For 10 crystals that contain nitrogen, the table gives the minimum optical phonon frequency and elastic constant C13 as calculated with PET-OMat-S. The calculations were run in UPET.

| crystal | structure | min. optical phonon at Γ (cm⁻¹) | C13 (GPa) |
|---|---|---|---|
| YSc3In4N8 | P3m1 | 36.5 | 93.0 |
| TiInN2 | P4/mmm | 42.3 | 131.6 |
| InBSbN | R3m | 80.2 | 35.9 |
| HfCuN2 | I4_1/amd | 80.9 | 125.6 |
| ZrHfMo4N6 | P3m1 | 81.5 | 217.4 |
| Zr5C2N3 | R-3m | 96.7 | 141.3 |
| ZrHfN2 | R3m | 109.6 | 118.9 |
| ZrW5N6 | P-31m | 112.7 | 183.5 |
| Ti3N | P6_322 | 145.1 | 93.5 |
| Hf2CN | P4/mmm | 152.0 | 105.8 |

The elastic constant C13 does not follow the minimum optical phonon frequency in any obvious pattern here.